## Table of net spin moment per atom and volume per atom for crystals of space group P6/mmm that contain germanium

The table below lists the net spin moment per atom and volume per atom of 9 crystals of space group P6/mmm that contain germanium, all of which I calculated with PBE+U in VASP.

\begin{tabular}{lrr}
\hline
crystal & net moment per atom (μB) & volume per atom (Å³) \\
\hline
EuV6Ge6 & 0.0 & 15.91 \\
EuFe6Ge2Sn4 & 0.4 & 16.65 \\
GdMn6Ge6 & 0.4 & 14.68 \\
EuNi3Ge2 & 1.2 & 15.88 \\
EuMn6Ge2Sn4 & 0.5 & 17.09 \\
GdV6Si2Ge4 & 0.5 & 15.38 \\
GdCr6Ge6 & 0.5 & 14.55 \\
GdFe2CoGe2 & 0.8 & 15.19 \\
EuGa2Fe6Ge4 & 0.2 & 14.33 \\
\hline
\end{tabular}

Of all the crystals in the table, EuNi3Ge2 has the largest net spin moment per atom (1.2 μB) and EuV6Ge6 the smallest (0.0 μB). I could not find any clear relation between the volume per atom and the net spin moment per atom in this table. EuV6Ge6 and EuNi3Ge2 have nearly the same volume per atom (15.91 Å³ and 15.88 Å³), but their net spin moments per atom are clearly different, at 0.0 μB and 1.2 μB.